# Point defects in crystals that contain gallium: density of states near the Fermi level and maximum shift of a host atom

The table lists the density of states near the Fermi level and maximum shift of a host atom of 16 point defects in crystals that contain gallium, calculated with PBEsol in GPAW 26.7.0.

```
crystal   crystal structure                                                       defect  DOS within 0.4 eV of the Fermi level (states/eV per atom)  max. shift of a host atom (Å)
Ga13C2                 R-3m                             H interstitial, cell of 31 atoms                                                        0.2                          1.284
Ga2SbAs                 R3m                            As interstitial, cell of 29 atoms                                                        0.1                          0.859
Ga3Sb2As               P3m1                             H interstitial, cell of 25 atoms                                                        0.1                          0.484
YGa3               P6_3/mmc                           Y-on-Ga antisite, cell of 24 atoms                                                        0.4                          0.320
LiGa2Ir             Heusler                          Ga-on-Li antisite, cell of 32 atoms                                                        0.4                          0.292
Li3Ga2                 R-3m  Ga-on-Li antisite (next to 7 Ga and 7 Li), cell of 35 atoms                                                        0.2                          0.148
Li2GaRh               F-43m         Li vacancy (next to 4 Li and 4 Rh), cell of 31 atoms                                                        0.3                          0.121
Li3GaIn                 R3m                          Li-on-In antisite, cell of 35 atoms                                                        0.2                          0.114
ZrAl2Ga              I4/mmm                                 Al vacancy, cell of 35 atoms                                                        0.4                          0.098
AlGaAu                 R-3m                                 Al vacancy, cell of 23 atoms                                                        0.3                          0.075
GaInPt         half-Heusler                          Pt-on-Ga antisite, cell of 24 atoms                                                        0.4                          0.056
LiGaAg2             Heusler                          Ag-on-Li antisite, cell of 32 atoms                                                        0.3                          0.053
V6GaGe                 Pm-3                                 Ge vacancy, cell of 31 atoms                                                        1.4                          0.037
SrGa2                P6/mmm                                 Sr vacancy, cell of 23 atoms                                                        0.5                          0.011
Al11Ga                 Amm2            Ga-on-Al antisite (site 8 of 8), cell of 36 atoms                                                        0.4                          0.011
TiGa3            Cu3Au type                          Ga-on-Ti antisite, cell of 32 atoms                                                        0.5                          0.001
```

The maximum shift of a host atom of the H interstitial in Ga13C2, 1.284 Å, is the maximum of the set. The minimum, 0.001 Å, belongs to the Ga-on-Ti antisite in TiGa3. A larger maximum shift of a host atom is mostly accompanied by a lower density of states near the Fermi level. The Y-on-Ga antisite in YGa3 deviates from this trend: its maximum shift of a host atom (0.320 Å) exceeds that of the Li-on-In antisite in Li3GaIn (0.114 Å), yet its density of states near the Fermi level (0.4 states/eV per atom) is higher than that of the Li-on-In antisite in Li3GaIn (0.2 states/eV per atom). The tendency is also broken by the Ga-on-Li antisite in LiGa2Ir relative to the Al vacancy in AlGaAu: maximum shift of a host atom of 0.292 Å against 0.075 Å, but density of states near the Fermi level of 0.4 states/eV per atom against 0.3 states/eV per atom, so the density of states near the Fermi level of the Ga-on-Li antisite in LiGa2Ir is higher despite its larger maximum shift of a host atom.